Computed values for crystals of three elements: volume per atom and minimum direct gap

The table below lists the volume per atom and minimum direct gap of 17 crystals of three elements, all calculated with PBEsol in ABINIT.

```
crystal     structure  volume per atom (Å³)  minimum direct gap (eV)
LuAl3O6            R3                   9.5                     5.15
AlBN2          Pmn2_1                   8.0                     4.48
AlGaO3            R-3                   9.1                     4.21
Al2BN3          P-3m1                   7.3                     4.02
BaMoO4         I4_1/a                  16.6                     4.02
MgGeO3            R-3                   9.8                     4.00
Mg3ZnO4        I4/mmm                   9.4                     3.66
TiPtGe   half-Heusler                  17.3                     1.80
Zr3SiO8         P-4m2                  10.6                     1.79
Al2GaP3         I-4m2                  20.4                     1.73
Rb2PdC2         P-3m1                  25.8                     1.50
NaRhO2           R-3m                  10.7                     1.36
HfSiC2         P6_3mc                  12.9                     0.99
BeSnP2          I-42d                  19.6                     0.96
Zn2HgS3           R3m                  21.1                     0.68
MgHgSe2         P-4m2                  27.4                     0.56
KMgBi          P4/nmm                  33.0                     0.45
```

The largest volume per atom in the table belongs to KMgBi (33.0 Å³), the smallest to Al2BN3 (7.3 Å³). Crystals with a larger volume per atom tend to have a smaller minimum direct gap, though the rule is not without exceptions.

Compare LuAl3O6 with Al2BN3. The volume per atom is 9.5 Å³ for LuAl3O6 and 7.3 Å³ for Al2BN3, so that of LuAl3O6 is larger. Even so, the minimum direct gap of LuAl3O6, 5.15 eV, is larger than that of Al2BN3, 4.02 eV. Averaged over the 7 crystals that contain oxygen, the volume per atom comes to 10.8 Å³, compared with 19.3 Å³ for the rest.